**Results for films with (10-10) faces: work function and density of states near the Fermi level**

Below are 10 films with (10-10) faces, each with its work function and density of states near the Fermi level as calculated with PBEsol in SIESTA. The crystal structures come from a prior relaxation with r2SCAN.

| crystal | crystal structure | film | work function (eV) | DOS within 0.2 eV of the Fermi level (states/eV per atom) |
|---|---|---|---|---|
| Zn2Ag(10-10) | P6_3/mmc | 8.8 Å | 4.08 | 0.36 |
| ZrAlNi(10-10) | P-62m | 11.8 Å | 3.30 | 0.69 |
| YGaPt(10-10) | P-62m | 12.6 Å | 2.97 | 0.69 |
| TiMoN2(10-10) | P-3m1 | 4.9 Å | 4.08 | 0.56 |
| TaN(10-10) | P-62m | 7.5 Å | 4.06 | 0.38 |
| ZrO(10-10) | P-62m | 12.1 Å | 2.90 | 0.51 |
| Ti3Sn(10-10) | P6_3/mmc | 15.2 Å | 3.98 | 1.32 |
| PtTe(10-10) | NiAs type | 11.0 Å | 4.64 | 0.52 |
| Mg2Pb(10-10) | CdI2 type | 5.9 Å | 3.13 | 0.36 |
| PtAs(10-10) | NiAs type | 6.7 Å | 4.93 | 0.63 |

A close match in density of states near the Fermi level (0.51 states/eV per atom for ZrO(10-10), 0.52 states/eV per atom for PtTe(10-10)) comes with a clear difference in work function (2.90 eV for ZrO(10-10), 4.64 eV for PtTe(10-10)). Across these crystals, knowing the density of states near the Fermi level tells little about the work function.